Calculated lattice parameter c, band gap and mean nearest-neighbour distance for crystals of space group Fmm2 that contain carbon

The following 6 crystals of space group Fmm2 that contain carbon were calculated with r2SCAN. The program was VASP. The table shows their lattice parameter c, band gap and mean nearest-neighbour distance.

```
crystal      c (Å)  band gap (eV)  mean nearest-neighbour distance (Å)
Si3CO8       11.89          6.007                                 1.50
Mg2Ge2SeC2S  11.18          0.776                                 2.12
Na4P3C4N     11.16          2.781                                 1.83
Na4PC4N3     10.13          3.569                                 1.69
Si2SnC        9.07          0.000                                 1.99
Si3C          8.27          0.000                                 1.94
```

The band gap and the mean nearest-neighbour distance tend to move in opposite directions. Where the band gap is larger, the mean nearest-neighbour distance is mostly smaller. Compare Mg2Ge2SeC2S and Si3C. The band gap of Mg2Ge2SeC2S is larger, at 0.776 eV against 0.000 eV. Yet its mean nearest-neighbour distance is larger: 2.12 Å against 1.94 Å.